SIESTA calculations with LDA gave the volume per atom and band gap of the 9 crystals of space group R-3 in the table.

```
crystal   volume per atom (Å³)  band gap (eV)
Li8NbO6                  8.360           0.00
KAlC2O6                 10.820           4.50
RbAlC2O6                11.591           4.49
CsAlC2O6                12.431           4.51
W3MoO12                 13.497           0.22
Ni2PtSe6                18.306           0.00
TiNb2Se6                20.561           0.00
MgSiSe3                 20.950           0.76
MgTiSe3                 21.440           0.25
```

Along KAlC2O6 4.50 eV, RbAlC2O6 4.49 eV, CsAlC2O6 4.51 eV the band gap changes direction at least once going down the group. Here the volume per atom gives no clear indication of the band gap. Mean band gap: 4.50 eV for the 3 crystals that contain carbon, 0.21 eV for the remaining ones. LDA tends to give band gaps below the measured values. With LDA, expect volumes slightly below the measured values and densities correspondingly slightly high. These results say nothing about whether every crystal listed can be made. Some have only been proposed on paper.